Carbon-doped crystals: calculated distance to the site's neighbours, change in volume per atom and substitution energy

This table holds the distance to the site's neighbours, change in volume per atom and substitution energy that I calculated for 6 carbon-doped crystals. The calculations were done with MACE-MPA-0 in MACE.

| crystal | crystal structure | defect | mean distance to neighbours (Å) | change in volume (%) | substitution energy (eV) |
|---|---|---|---|---|---|
| ScAl2GaAs4 | I4/mmm | C-doped, cell of 32 atoms | 2.2868 | -2.05 | 1.8 |
| AlGaPN | P3m1 | C-doped, cell of 36 atoms | 2.0169 | -0.10 | 2.2 |
| Zr2Hf2N3 | R3m | C-doped, −0.8% biaxial strain in the (0001) plane, cell of 28 atoms | 2.2814 | -0.06 | 1.2 |
| Zr3HfN4 | Pm-3m | C-doped, cell of 32 atoms | 2.2776 | 0.30 | 1.3 |
| Al2InN3 | P6_3mc | C-doped, cell of 36 atoms | 2.0517 | 0.39 | 2.8 |
| Si3Ge3N8 | Imm2 | C-doped, cell of 28 atoms | 1.9064 | 1.22 | 2.6 |

In most cases a higher substitution energy goes along with a smaller distance to the site's neighbours. An exception is C-doped ScAl2GaAs4: its substitution energy (1.8 eV) is higher than that of C-doped Zr2Hf2N3 (1.2 eV), yet its distance to the site's neighbours (2.2868 Å) is larger than that of C-doped Zr2Hf2N3 (2.2814 Å). I find the highest substitution energy for C-doped Al2InN3 (2.8 eV) and the lowest for C-doped Zr2Hf2N3 (1.2 eV). The pure elements serve as the source and sink of exchanged atoms, and the defects are neutral.